### Poisson's ratio, volume per atom and elastic constant C12 for a set of crystals that contain vanadium

The table below lists the Poisson's ratio, volume per atom and elastic constant C12 of 10 crystals that contain vanadium, as calculated with MACE-MPA-0 in MACE.

```
crystal	Poisson's ratio	volume per atom (Å³)	C12 (GPa)
VCrCN (P4/mmm)	0.283	8.4	240.31
HfVO4 (R-3m)	0.346	10.1	188.52
TaNbVC3 (I4mm)	0.249	10.7	254.13
Ta3V3N4 (P4mm)	0.317	10.9	232.62
VAlFe2 (Heusler)	0.255	11.7	148.88
V13Cu3 (P4/mmm)	0.353	13.0	133.41
V7Ru (I4/mmm)	0.359	13.5	198.15
Ti2V2SiGe (P4mm)	0.296	14.7	164.10
V3Ge2Sn2C3 (P3m1)	0.395	16.5	76.61
SrVNiAs2 (I-4m2)	0.300	20.0	40.10
```

- The smallest volume per atom is obtained for VCrCN, with 8.4 Å³, and the largest for SrVNiAs2, with 20.0 Å³.
- As a rule, the crystals with the higher elastic constant C12 are those with the smaller volume per atom.
- This does not hold for Ta3V3N4 and HfVO4. The elastic constant C12 of Ta3V3N4 is higher (232.62 GPa against 188.52 GPa), but its volume per atom is larger (10.9 Å³ against 10.1 Å³).